We have now calculated the net spin moments per atom for 12 crystals that contain gadolinium, using LDA in FLEUR MaX-R8.1, and the results are collected in the table. The crystal structures were relaxed beforehand with PBE. Unlike the other columns, the mean atomic mass comes straight from the formula rather than from the calculations.

```
crystal	mean atomic mass (u)	net moment per atom (μB)
GdCu (CsCl type)	110	3.536
LaGdSeO2 (P3m1)	81	1.400
GdZnCu (Imm2)	95	2.374
LaGdSO2 (P3m1)	72	1.400
Gd3AlC (Pm-3m)	102	4.250
Na3GdBr6 (R3)	71	0.700
GdY2SbC (P4/mmm)	94	1.397
Gd2YSbC (P4/mmm)	107	2.801
NaGdGa6 (P4/mmm)	75	0.876
GdN (rock salt)	86	3.500
Gd2O3 (P-3m1)	72	2.800
Gd3SbC (Pm-3m)	121	4.210
```

On the whole, the mean atomic mass follows the net spin moment per atom upward, although some crystals may not fit the trend. A case that breaks the pattern is Gd2O3 next to GdY2SbC. Its net spin moment per atom is larger, 2.800 μB compared with 1.397 μB, and still its mean atomic mass is lower, 72 u compared with 94 u. With a net spin moment per atom of 1.400 μB for LaGdSO2 and 1.397 μB for GdY2SbC, the two are close, yet the mean atomic mass is 72 u for LaGdSO2 and 94 u for GdY2SbC.